# Band gaps for a set of crystals of space group Fd-3m that contain lead

Calculations with PBEsol in Quantum ESPRESSO gave the band gaps of 6 crystals of space group Fd-3m that contain lead, which are listed here. The mean atomic mass is derived from the formula of each crystal and is not a calculated quantity.

```
crystal   mean atomic mass (u)  band gap (eV)
LiPb                     107.1           0.00
PbSnS2                    97.5           0.00
Pb2SeS                   131.4           0.16
Ir2Pb2O7                  82.8           0.19
Nb2Pb2O7                  64.7           1.08
Ta2Pb2O7                  80.8           1.65
```

Where the band gap is larger, the mean atomic mass is usually lower. The tendency does not hold for Pb2SeS and PbSnS2. Although Pb2SeS has the larger band gap, 0.16 eV compared with 0.00 eV, its mean atomic mass of 131.4 u is higher than the 97.5 u of PbSnS2. The 3 crystals that contain oxygen have a mean band gap of 0.97 eV, the others one of 0.05 eV.